All values in the following table come from SevenNet-l3i5 calculations in SevenNet and give the volume per atom, Young's modulus, elastic constant C44 and minimum optical phonon frequency of 14 crystals of space group P3m1.

```json
[
  {"crystal": "Cd6TeSe2S3", "volume per atom (Å³)": 29.0, "Young's modulus (GPa)": 37.8, "C44 (GPa)": 12, "min. optical phonon at Γ (cm⁻¹)": 20.4},
  {"crystal": "Ta2GeC", "volume per atom (Å³)": 16.7, "Young's modulus (GPa)": 69.5, "C44 (GPa)": 14, "min. optical phonon at Γ (cm⁻¹)": 20.2},
  {"crystal": "MgZnCdS3", "volume per atom (Å³)": 23.1, "Young's modulus (GPa)": 51.2, "C44 (GPa)": 16, "min. optical phonon at Γ (cm⁻¹)": 43.9},
  {"crystal": "AlGa2Sb2As", "volume per atom (Å³)": 27.8, "Young's modulus (GPa)": 52.0, "C44 (GPa)": 19, "min. optical phonon at Γ (cm⁻¹)": 42.5},
  {"crystal": "Si5GeSn2", "volume per atom (Å³)": 24.5, "Young's modulus (GPa)": 76.0, "C44 (GPa)": 26, "min. optical phonon at Γ (cm⁻¹)": 29.5},
  {"crystal": "NbVSi3C5", "volume per atom (Å³)": 11.4, "Young's modulus (GPa)": 179.8, "C44 (GPa)": 44, "min. optical phonon at Γ (cm⁻¹)": 65.7},
  {"crystal": "TaSi2C3", "volume per atom (Å³)": 11.7, "Young's modulus (GPa)": 204.6, "C44 (GPa)": 49, "min. optical phonon at Γ (cm⁻¹)": 45.4},
  {"crystal": "Si2SnC3", "volume per atom (Å³)": 12.7, "Young's modulus (GPa)": 204.2, "C44 (GPa)": 69, "min. optical phonon at Γ (cm⁻¹)": 118.3},
  {"crystal": "TiMo3CN3", "volume per atom (Å³)": 10.2, "Young's modulus (GPa)": 289.1, "C44 (GPa)": 75, "min. optical phonon at Γ (cm⁻¹)": 64.3},
  {"crystal": "HfMoN", "volume per atom (Å³)": 13.5, "Young's modulus (GPa)": 211.6, "C44 (GPa)": 88, "min. optical phonon at Γ (cm⁻¹)": 126.9},
  {"crystal": "ZrMoCN", "volume per atom (Å³)": 11.9, "Young's modulus (GPa)": 201.6, "C44 (GPa)": 95, "min. optical phonon at Γ (cm⁻¹)": 96.8},
  {"crystal": "HfTiVN3", "volume per atom (Å³)": 9.9, "Young's modulus (GPa)": 234.5, "C44 (GPa)": 115, "min. optical phonon at Γ (cm⁻¹)": 126.1},
  {"crystal": "ZrNbCN", "volume per atom (Å³)": 11.9, "Young's modulus (GPa)": 358.1, "C44 (GPa)": 142, "min. optical phonon at Γ (cm⁻¹)": 184.4},
  {"crystal": "HfTi2CN2", "volume per atom (Å³)": 10.6, "Young's modulus (GPa)": 361.3, "C44 (GPa)": 158, "min. optical phonon at Γ (cm⁻¹)": 129.2}
]
```

There is a general tendency for the minimum optical phonon frequency to be higher in crystals whose elastic constant C44 is higher, with some exceptions. Si5GeSn2 and MgZnCdS3 break the pattern: Si5GeSn2 has the higher elastic constant C44 of the two (26 GPa versus 16 GPa), and still its minimum optical phonon frequency (29.5 cm⁻¹) is lower than that of MgZnCdS3 (43.9 cm⁻¹).

Splitting the table helps here: the 6 crystals that contain nitrogen reach a mean elastic constant C44 of 112 GPa, and the remaining ones 31 GPa. Of all the crystals in the table, HfTi2CN2 has the highest elastic constant C44 at 158 GPa, while Cd6TeSe2S3 has the lowest at 12 GPa.